Minimum optical phonon frequency, mean nearest-neighbour distance and effective electron mass across crystals of space group P-6m2

The table below lists the minimum optical phonon frequency, mean nearest-neighbour distance and effective electron mass of 8 crystals of space group P-6m2, all calculated with r2SCAN+rVV10 in VASP 6.6.1.

```
crystal  min. optical phonon at Γ (cm⁻¹)  mean nearest-neighbour distance (Å)  electron mass (mₑ)
WMoO4                                 30                                2.036               0.630
MoSeS                                 28                                2.468               0.592
BAs                                   28                                1.944               0.348
WMoSe4                                23                                2.530               0.553
WMoTe4                                22                                2.722               0.478
GaInS2                                22                                2.430               0.194
In2SeS                                19                                2.585               0.147
GePbC2                              -276                                2.025               0.125
```

As a rule, though with exceptions, the effective electron mass is larger where the minimum optical phonon frequency is higher. BAs and WMoSe4 go against this. BAs has the higher minimum optical phonon frequency of the two (28 cm⁻¹ against 23 cm⁻¹), yet its effective electron mass is smaller: 0.348 mₑ against 0.553 mₑ. For the 4 crystals that contain molybdenum, the effective electron mass averages 0.563 mₑ. The others average 0.203 mₑ. The largest effective electron mass belongs to WMoO4 (0.630 mₑ), the smallest to GePbC2 (0.125 mₑ). In the phonon table, a negative frequency is how an imaginary one is written. Where one shows up, the structure is unstable in this form.